Values of change in volume per atom and gap between filled and empty levels are given for 19 antimony-doped crystals that contain nitrogen. They were obtained from r2SCAN calculations run in VASP 6.6.1.

```
crystal	crystal structure	defect	change in volume (%)	gap between filled and empty levels (eV)
Ge3Sn3N8	C2	Sb-doped, cell of 28 atoms	3.6	0.00
MgGeN2	R-3m	Sb-doped, cell of 28 atoms	6.3	0.00
Hf3N4	I-43d	Sb-doped, cell of 28 atoms	1.7	0.00
SiGeN2O	Cm	Sb-doped, cell of 35 atoms	2.2	0.92
Si2SnN4	Pm	Sb-doped, cell of 28 atoms	1.7	0.62
CuPN2	I-42d	Sb-doped, cell of 40 atoms	3.6	1.38
Al4As2PN	Cm	Sb-doped, cell of 32 atoms	2.5	0.02
Si3Ge3N8	R3	Sb-doped, cell of 28 atoms	3.4	0.35
Sn3N4	Fd-3m	Sb-doped, cell of 28 atoms	1.2	0.00
MgSiN2	Pna2_1	Sb-doped, cell of 32 atoms	3.7	0.71
SiN2	Pa-3	Sb-doped, cell of 24 atoms	7.6	0.21
Si2GeN4	Pm	Sb-doped, cell of 28 atoms	3.0	0.79
SiGe3Sn2N8	Pm	Sb-doped, cell of 28 atoms	-0.9	0.03
SiGe5N8	Pm	Sb-doped, cell of 28 atoms	3.8	0.00
SiGeSnN4	Imma	Sb-doped, cell of 28 atoms	3.2	0.00
Ge3N4	P6_3/m	Sb-doped, cell of 28 atoms	3.0	0.00
Si3N4	P6_3/m	Sb-doped, cell of 28 atoms	4.2	0.17
Ti5SiN8	I-4	Sb-doped, cell of 28 atoms	1.6	0.00
Si2N2O	Cmc2_1	Sb-doped, cell of 30 atoms	3.2	1.01
```

The change in volume per atom does not follow the gap between filled and empty levels in any consistent way here.